Barium vacancies in crystals that contain oxygen: maximum gap near the Fermi level, maximum atomic spin moment, maximum shift of a host atom and outward shift of the neighbours

This page collects calculated maximum gap near the Fermi level, maximum atomic spin moment, maximum shift of a host atom and outward shift of the neighbours for 9 barium vacancies in crystals that contain oxygen. The calculations used PBEsol as implemented in the unnamed plane-wave code.

| crystal | crystal structure | defect | max. gap near the Fermi level (eV) | max. spin moment of an atom (μB) | max. shift of a host atom (Å) | mean outward shift of neighbours (Å) |
|---|---|---|---|---|---|---|
| Ba2SiO4 | Pnma | Ba vacancy (20-fold site), cell of 27 atoms | 4.9 | 0.3 | 0.24 | 0.1 |
| BaAl2B2O7 | R32 | Ba vacancy, cell of 47 atoms | 4.8 | 0.1 | 0.13 | 0.1 |
| Ba2LaTaO6 | R-3 | Ba vacancy, cell of 39 atoms | 3.7 | 0.2 | 0.37 | 0.4 |
| BaInBO3F2 | P-62c | Ba vacancy, cell of 47 atoms | 3.6 | 0.1 | 0.25 | 0.1 |
| BaY2O4 | spinel | Ba vacancy, cell of 27 atoms | 3.5 | 0.4 | 0.10 | 0.1 |
| Ba3MgTaNbO9 | P3m1 | Ba vacancy (site 2 of 3), cell of 29 atoms | 3.0 | 0.2 | 0.10 | 0.0 |
| Ba2CaWO6 | I4/m | Ba vacancy, cell of 39 atoms | 2.9 | 0.1 | 0.27 | 0.1 |
| Ba2CuO2F | R-3m | Ba vacancy, cell of 41 atoms | 2.5 | 0.2 | 0.38 | 0.4 |
| BaMnO3 | cubic perovskite | Ba vacancy, cell of 39 atoms | 0.3 | 2.0 | 0.09 | 0.0 |

The outward shift of the neighbours mostly follows the maximum shift of a host atom. A crystal whose maximum shift of a host atom is larger usually also has a larger outward shift of the neighbours. The Ba vacancy in Ba2CuO2F has the largest maximum shift of a host atom, at 0.38 Å. The Ba vacancy in BaMnO3 has the smallest, at 0.09 Å.